Computed distance to the site's neighbours and gap between filled and empty levels of point defects in crystals that contain oxygen

Using the unnamed code and PBE+D3(BJ), the distance to the site's neighbours and gap between filled and empty levels were calculated for 8 point defects in crystals that contain oxygen. The results are tabulated below.

```
crystal   crystal structure                      defect  mean distance to neighbours (Å)  gap between filled and empty levels (eV)
AsPO4                  Pnma  Si-doped, cell of 48 atoms                             1.64                                     0.255
CrO3                   Ama2  Mo-doped, cell of 32 atoms                             1.79                                     1.938
Bi2SeO5                Aem2  Sn-doped, cell of 32 atoms                             2.00                                     0.231
V2O5                   Pmmn                    12.5% Sn                             2.05                                     0.410
MgZnH4O4               C2/m  Ga-doped, cell of 40 atoms                             2.06                                     0.000
SnO                  Pmn2_1   N-doped, cell of 32 atoms                             2.13                                     0.000
MgSnO2                   Cm   N-doped, cell of 32 atoms                             2.18                                     0.000
ZnSn3O4                Pmm2  Cl-doped, cell of 32 atoms                             2.34                                     0.000
```

Among the crystals listed, Cl-doped ZnSn3O4 has the largest distance to the site's neighbours, at 2.34 Å, while Si-doped AsPO4 has the smallest, at 1.64 Å. Taken as a whole, the entries with a larger gap between filled and empty levels show a smaller distance to the site's neighbours in most cases. One departure concerns Mo-doped CrO3 and Si-doped AsPO4. The gap between filled and empty levels is 1.938 eV for Mo-doped CrO3 and 0.255 eV for Si-doped AsPO4, while the distance to the site's neighbours is 1.79 Å and 1.64 Å respectively, so the distance to the site's neighbours of Mo-doped CrO3 is larger despite the larger gap between filled and empty levels. Averaged over the 3 crystals that contain tin, the distance to the site's neighbours is 2.22 Å. The remaining crystals average 1.91 Å.